Distance to the site's neighbours and change in volume per atom for a set of nickel-doped crystals

This table covers 9 nickel-doped crystals. The columns give distance to the site's neighbours and change in volume per atom, calculated with rigid-ion Morse using LAMMPS.

```
crystal	crystal structure	defect	mean distance to neighbours (Å)	change in volume (%)
TiMnO3	R3c	Ni-doped, cell of 40 atoms	2.1832	-0.664
MgO	rock salt	Ni-doped, cell of 54 atoms	2.1087	-0.138
MgZn4O5	C2/m	Ni-doped, cell of 30 atoms	2.0925	0.095
MgZnO2	R3m	Ni-doped, cell of 32 atoms	1.9786	0.119
Mg2Zn3O5	Imm2	Ni-doped, cell of 30 atoms	1.9758	0.132
MgZn3O4	I-42m	Ni-doped, cell of 32 atoms	1.9758	0.115
MgZn2O3	Cm	Ni-doped, cell of 36 atoms	1.9744	0.080
ZnO	zinc blende	Ni-doped, cell of 54 atoms	1.9729	0.091
Cr2CoO4	spinel	Ni-doped, cell of 28 atoms	1.9702	-0.065
```

No clear pattern links the change in volume per atom to the distance to the site's neighbours in this set. Ni-doped Mg2Zn3O5 has the largest change in volume per atom in the table, at 0.132 %. Ni-doped TiMnO3 has the smallest, at -0.664 %.